# Scandium interstitials: density of states near the Fermi level and maximum shift of a host atom

This table records the density of states near the Fermi level and maximum shift of a host atom obtained for 7 scandium interstitials. All values were calculated with r2SCAN in the unnamed code.

```json
[
  {"crystal": "Sc8Se", "crystal structure": "P-62m", "defect": "Sc interstitial, cell of 28 atoms", "DOS within 0.4 eV of the Fermi level (states/eV per atom)": 1.109, "max. shift of a host atom (Å)": 0.8},
  {"crystal": "Sc7P3", "crystal structure": "P6_3mc", "defect": "Sc interstitial, cell of 41 atoms", "DOS within 0.4 eV of the Fermi level (states/eV per atom)": 0.856, "max. shift of a host atom (Å)": 0.7},
  {"crystal": "ScInCu", "crystal structure": "P6_3/mmc", "defect": "Sc interstitial, cell of 37 atoms", "DOS within 0.4 eV of the Fermi level (states/eV per atom)": 0.622, "max. shift of a host atom (Å)": 1.0},
  {"crystal": "ScMnAsO", "crystal structure": "P4/nmm", "defect": "Sc interstitial, cell of 33 atoms", "DOS within 0.4 eV of the Fermi level (states/eV per atom)": 0.458, "max. shift of a host atom (Å)": 1.4},
  {"crystal": "Sc5As4Se", "crystal structure": "I4/m", "defect": "Sc interstitial, cell of 31 atoms", "DOS within 0.4 eV of the Fermi level (states/eV per atom)": 0.429, "max. shift of a host atom (Å)": 0.4},
  {"crystal": "Sc8N5", "crystal structure": "R-3m", "defect": "Sc interstitial, cell of 53 atoms", "DOS within 0.4 eV of the Fermi level (states/eV per atom)": 0.403, "max. shift of a host atom (Å)": 0.3},
  {"crystal": "Sc4InN3", "crystal structure": "P6_3/mmc", "defect": "Sc interstitial, cell of 49 atoms", "DOS within 0.4 eV of the Fermi level (states/eV per atom)": 0.279, "max. shift of a host atom (Å)": 0.9}
]
```

No clear relation between density of states near the Fermi level and maximum shift of a host atom was seen in this table. The Sc interstitial in Sc8Se had the highest density of states near the Fermi level in the table (1.109 states/eV per atom), and the Sc interstitial in Sc4InN3 had the lowest density of states near the Fermi level (0.279 states/eV per atom).